The values below are calculated, not measured. They give the minimum direct gaps of 6 crystals that contain molybdenum, from PBE runs in SIESTA 5.4.2. The crystal structures were relaxed beforehand with r2SCAN. The mean atomic mass is not a calculated result. It follows from the formula.

```
crystal	structure	mean atomic mass (u)	minimum direct gap (eV)
SrMoSe4	I4_1/a	83.2	0.4
MoPbO4	I4_1/a	61.2	2.8
SrMoS4	I4_1/a	52.0	0.8
W2MoO9	Cmmm	50.6	1.0
SrMoO4	I4_1/a	41.3	3.6
CaMoO4	I4_1/a	33.3	3.3
```

The minimum direct gap ranges from 0.4 eV for SrMoSe4 to 3.6 eV for SrMoO4. Crystals with a higher mean atomic mass mostly have a smaller minimum direct gap. There are exceptions. Compare MoPbO4 and SrMoS4: mean atomic mass 61.2 u and 52.0 u, minimum direct gap 2.8 eV and 0.8 eV. Here the crystal with the higher mean atomic mass has the larger minimum direct gap, against the trend. The series SrMoO4 3.6 eV, SrMoS4 0.8 eV, SrMoSe4 0.4 eV replaces one element by heavier members of its group. The minimum direct gap falls each time.